**Crystals that contain beryllium: volume per atom and density**

The values of volume per atom and density shown here for 14 crystals that contain beryllium were obtained from calculations with r2SCAN, run in VASP. The mean atomic mass is not a result of the calculations, but follows directly from the chemical formula.

<table>
<tr><th>crystal</th><th>structure</th><th>volume per atom (Å³)</th><th>mean atomic mass (u)</th><th>density (g/cm³)</th></tr>
<tr><td>BeAu</td><td>P2_13</td><td>12.87</td><td>103</td><td>13.29</td></tr>
<tr><td>BePd</td><td>CsCl type</td><td>11.16</td><td>58</td><td>8.59</td></tr>
<tr><td>LuBe</td><td>CsCl type</td><td>18.30</td><td>92</td><td>8.35</td></tr>
<tr><td>Cr3Be</td><td>Cu3Au type</td><td>10.62</td><td>41</td><td>6.45</td></tr>
<tr><td>Cr2Be</td><td>P6/mmm</td><td>10.65</td><td>38</td><td>5.87</td></tr>
<tr><td>SrBeTe5</td><td>P4/mmm</td><td>30.92</td><td>105</td><td>5.64</td></tr>
<tr><td>BeTe</td><td>zinc blende</td><td>22.74</td><td>68</td><td>4.99</td></tr>
<tr><td>BaBe3</td><td>I4/mmm</td><td>19.20</td><td>41</td><td>3.55</td></tr>
<tr><td>Ba2Be</td><td>I4/mmm</td><td>49.76</td><td>95</td><td>3.15</td></tr>
<tr><td>BeS</td><td>NiAs type</td><td>12.39</td><td>21</td><td>2.75</td></tr>
<tr><td>Be2C</td><td>antifluorite</td><td>6.75</td><td>10</td><td>2.46</td></tr>
<tr><td>Be3C2</td><td>P-3m1</td><td>7.15</td><td>10</td><td>2.37</td></tr>
<tr><td>Be3C</td><td>I4/mmm</td><td>6.96</td><td>10</td><td>2.33</td></tr>
<tr><td>TiBe12</td><td>P6/mmm</td><td>8.73</td><td>12</td><td>2.28</td></tr>
</table>

Among these crystals, Ba2Be has the largest volume per atom, 49.76 Å³, and Be2C has the smallest, 6.75 Å³. As a rule, though not without exceptions, the mean atomic mass is higher for crystals whose volume per atom is larger. A departure from this pattern is seen for BeTe and BeAu. Their volumes per atom are 22.74 Å³ and 12.87 Å³, so BeTe has the larger volume per atom, but the mean atomic masses are 68 u and 103 u, so the mean atomic mass of BeTe is lower. The mean volume per atom is 6.95 Å³ for the 3 crystals that contain carbon and 18.85 Å³ for all other entries.